## Crystals of space group Pmmm: maximum atomic spin moments

The table lists the maximum atomic spin moments of 8 crystals of space group Pmmm, as calculated with PBE in Quantum ESPRESSO. Prior to these calculations, the structures were relaxed with PBEsol. Mean atomic masses are taken from the formulas and are not results of the calculations.

\begin{tabular}{lrr}
\hline
crystal & mean atomic mass (u) & max. spin moment of an atom (μB) \\
\hline
HfVIrWO8 & 61.1 & 1.26 \\
Sr2MnGaO5F & 39.9 & 2.36 \\
Nb2VWO8 & 45.7 & 1.44 \\
HfV2WO8 & 49.4 & 1.36 \\
Sr2MnAlO5F & 35.6 & 2.35 \\
Sr2MnInO5F & 44.4 & 2.39 \\
Sr2ScMnO5F & 37.4 & 2.37 \\
Co3W & 90.2 & 1.44 \\
\hline
\end{tabular}

Of all crystals in the table, HfVIrWO8 has the smallest maximum atomic spin moment (1.26 μB) and Sr2MnInO5F the largest (2.39 μB). In general, the mean atomic mass is lower where the maximum atomic spin moment is larger. Sr2MnInO5F and Sr2MnAlO5F go against this. Although the maximum atomic spin moment of Sr2MnInO5F (2.39 μB) is larger than that of Sr2MnAlO5F (2.35 μB), a higher mean atomic mass is obtained for Sr2MnInO5F: 44.4 u against 35.6 u. A mean maximum atomic spin moment of 1.38 μB is found for the 4 crystals that contain tungsten, compared with 2.37 μB for the rest. The maximum atomic spin moment increases at every step down the group in the series Sr2MnAlO5F 2.35 μB, Sr2MnGaO5F 2.36 μB, Sr2MnInO5F 2.39 μB.

Calculations of this kind do not show whether all of these crystals can be made. Some of them exist only on paper.